This table holds 7 films with (001) faces that contain silicon. Each row gives the electron affinity, band gap and ionisation energy, calculated with PBEsol in Quantum ESPRESSO 7.5.

```
crystal          crystal structure                   film  electron affinity (eV)  band gap (eV)  ionisation energy (eV)
SiO2(001)                     C2/c                  3.4 Å                     3.6           4.76                    8.40
MgSiO3(001)                   C2/m                  5.5 Å                     3.6           2.91                    6.46
Al2SiO5(001)                  Cmcm                  4.5 Å                     2.4           2.83                    5.26
Zr3Si3S4O8(001)                  –  8 Å, S at the surface                     4.8           1.20                    5.97
Si(001)                    diamond       16.3 Å, H-capped                     4.0           0.80                    4.84
Si3Ge(001)                    P2/m       20.1 Å, H-capped                     3.9           0.44                    4.29
SrCaSi(001)                   Pnma                  9.0 Å                     2.2           0.28                    2.51
```

The band gap of SiO2(001) is 4.76 eV. This is the largest value here. The smallest value belongs to SrCaSi(001), at 0.28 eV. The ionisation energy and the band gap tend to rise together. A higher ionisation energy usually goes with a larger band gap. An exception is Zr3Si3S4O8(001) against Al2SiO5(001): Zr3Si3S4O8(001) has the higher ionisation energy of the two (5.97 eV against 5.26 eV), yet its band gap of 1.20 eV is smaller than that of Al2SiO5(001) (2.83 eV). The 4 crystals that contain oxygen have a mean band gap of 2.92 eV. The others have a mean of 0.51 eV.